Below are the band gaps of 15 crystals of space group P4/mmm that contain chlorine, as calculated using r2SCAN in VASP. All structures were first relaxed at the PBEsol level. Unlike the other columns, the mean atomic mass is fixed by the formula and not calculated.

\begin{tabular}{lrr}
\hline
crystal & band gap (eV) & mean atomic mass (u) \\
\hline
Au4BN2Cl & 0.00 & 108 \\
CsRbPb2Cl6 & 2.32 & 85 \\
CsKICl & 4.58 & 84 \\
Cs2SnPbCl6 & 1.38 & 80 \\
Cs2InBiCl6 & 0.00 & 80 \\
Rb2CdPbCl6 & 1.50 & 70 \\
Cs2LiBiCl6 & 1.70 & 69 \\
Ag4BN2Cl & 0.46 & 63 \\
Cs4TiSnCl12 & 2.65 & 62 \\
Cs2NaSbCl6 & 1.25 & 62 \\
CsKSn2Cl6 & 0.81 & 62 \\
BaSrCl4 & 5.61 & 61 \\
Cs2LiSbCl6 & 1.15 & 61 \\
Rb2LiBiCl6 & 1.88 & 60 \\
K2LiBiCl6 & 1.88 & 51 \\
\hline
\end{tabular}

For this set of crystals, knowing the band gap gives little guide to the mean atomic mass.